We have now calculated the elastic constant C44, transverse speed of sound and lattice parameter a for 17 crystals with the half-Heusler structure, using r2SCAN in the unnamed code, and the results are collected in the table.

```
crystal,C44 (GPa),transverse speed of sound (km/s),a (Å)
TiNiGe,103.9,3.75,5.619
TaNiSi,85.0,2.87,5.630
AlCuRh,4.0,0.86,5.640
NbNiSi,83.3,3.44,5.641
TiAlCu,64.6,3.63,5.779
CuAgPt,25.8,1.49,5.834
TiPdSi,88.4,3.24,5.843
AlCuAg,7.5,1.18,5.867
AlGaAu,42.9,1.86,6.031
ZnGaAu,16.1,1.04,6.043
HfPtSi,88.3,2.47,6.072
ZrPtSi,79.8,2.75,6.107
MnPdSb,40.1,1.94,6.206
MnPtSb,44.4,1.85,6.213
ScPdSb,60.3,2.67,6.342
YPtBi,45.9,2.05,6.703
LaPtBi,28.1,1.79,6.938
```

Where the elastic constant C44 is higher, the transverse speed of sound is usually higher too. HfPtSi and TiAlCu go against this. The elastic constant C44 of HfPtSi is higher (88.3 GPa versus 64.6 GPa), but its transverse speed of sound, 2.47 km/s, is lower than the 3.63 km/s of TiAlCu. None of the other crystals reaches the transverse speed of sound of TiNiGe, which is 3.75 km/s, and none goes below that of AlCuRh, which is 0.86 km/s. The 3 crystals that contain titanium have a mean transverse speed of sound of 3.54 km/s, compared with 2.02 km/s for the rest.